The table lists the work function and density of states near the Fermi level of 11 sheets that contain titanium. All values were calculated with LDA in GPAW. The input structures had been relaxed with PBE+D3(BJ) first.

\begin{tabular}{lrrr}
\hline
crystal & form & work function (eV) & DOS within 0.2 eV of the Fermi level (states/eV per atom) \\
\hline
TiSnS4 & single layer & 6.5 & 0.2 \\
TiCl3 & 3 layers & 5.3 & 0.7 \\
TiVTe4 & single layer & 4.9 & 0.7 \\
TiMoSe4 & 3 layers & 5.9 & 0.6 \\
TiPBr & 2 layers & 5.6 & 0.2 \\
TiS2 & 4 layers & 6.1 & 0.2 \\
ZrTiBr2 & 2 layers & 4.3 & 0.6 \\
TiSnSe4 & 3 layers & 5.9 & 0.3 \\
ZrTi2SnTe8 & 2 layers & 5.2 & 0.4 \\
TiTe2 & 3 layers & 5.0 & 0.5 \\
TiSe2 & turned 180°, Se over a deeper Se & 5.6 & 0.3 \\
\hline
\end{tabular}

Of all entries, TiSnS4 shows the largest work function, 6.5 eV. At the other end is ZrTiBr2, with 4.3 eV. A higher density of states near the Fermi level usually goes with a smaller work function in this table. The trend fails for TiMoSe4 against ZrTi2SnTe8. Density of states near the Fermi level: 0.6 states/eV per atom and 0.4 states/eV per atom. Work function: 5.9 eV and 5.2 eV. The work function of TiMoSe4 is larger despite the higher density of states near the Fermi level. Group 1: the 3 crystals that contain tellurium, mean work function 5.0 eV. Group 2: all others, mean work function 5.7 eV.